# Data set: maximum atomic spin moment and gap between filled and empty levels of point defects in crystals that contain zinc

What follows is a table of maximum atomic spin moment and gap between filled and empty levels for 7 point defects in crystals that contain zinc, computed with VASP 6.6.1 at the DD-r2SCANH level. Structural relaxation was done in a separate, earlier step with r2SCAN, and the values here were computed on the resulting structures.

<table>
<tr><th>crystal</th><th>crystal structure</th><th>defect</th><th>max. spin moment of an atom (μB)</th><th>gap between filled and empty levels (eV)</th></tr>
<tr><td>InGaZnO4</td><td>R3m</td><td>Mg-doped, cell of 28 atoms</td><td>0.1</td><td>0.000</td></tr>
<tr><td>ZnSiN2</td><td>I-42d</td><td>Cu-doped, cell of 40 atoms</td><td>0.7</td><td>3.203</td></tr>
<tr><td>ZnS</td><td>wurtzite</td><td>25% Cr</td><td>3.8</td><td>0.000</td></tr>
<tr><td>ZnO</td><td>zinc blende</td><td>Co-doped, cell of 32 atoms</td><td>2.7</td><td>1.804</td></tr>
<tr><td>ZnSnP2</td><td>I-42d</td><td>Nb-doped, cell of 32 atoms</td><td>0.7</td><td>0.481</td></tr>
<tr><td>ZnAg2SiTe4</td><td>I-4</td><td>Bi-doped, cell of 40 atoms</td><td>0.2</td><td>0.655</td></tr>
<tr><td>ZnSe</td><td>zinc blende</td><td>Fe-doped, cell of 54 atoms</td><td>3.5</td><td>2.770</td></tr>
</table>

The maximum atomic spin moments do not follow the gaps between filled and empty levels in any clear way across this set.